Density of states near the Fermi level and change in volume per atom of point defects in crystals that contain molybdenum

I ran r2SCAN calculations in VASP for 13 point defects in crystals that contain molybdenum and collected their density of states near the Fermi level and change in volume per atom in the table below.

| crystal | crystal structure | defect | DOS within 0.4 eV of the Fermi level (states/eV per atom) | change in volume (%) |
|---|---|---|---|---|
| PtMo | Pmma | 25% Au | 0.65 | 1.7 |
| NbMo | Cmm2 | 16.7% W | 0.63 | −0.9 |
| Nb2W2Mo | Cm | 10% Zr | 0.57 | 0.7 |
| NbMo2 | P-3m1 | 25% Ta | 0.54 | 0.1 |
| W4Mo3N7 | P-6m2 | 11.1% Nb | 0.52 | 0.3 |
| TiNb3Mo2C3 | P3m1 | 16.7% N | 0.51 | −0.3 |
| W2Mo3N5 | P-6m2 | 6.67% P | 0.47 | 3.5 |
| Mo3Si | Pm-3n | As-doped, cell of 32 atoms | 0.47 | 0.4 |
| GaMoAs | I4mm | 20% Pb | 0.44 | 10.6 |
| TiMoC2 | R-3m | Pb-doped, cell of 28 atoms | 0.32 | 3.6 |
| Zr3MoC4 | R-3m | 6.25% B | 0.24 | 0.5 |
| Al5Mo | R-3c | 10% Ga | 0.23 | 0.1 |
| MgMnMo2N4 | P-3m1 | 25% C | 0.16 | −1.3 |

Of all entries, PtMo with 25% Au shows the highest density of states near the Fermi level (0.65 states/eV per atom), while MgMnMo2N4 with 25% C shows the lowest density of states near the Fermi level (0.16 states/eV per atom). Within this table, the change in volume per atom does not follow the density of states near the Fermi level in either direction.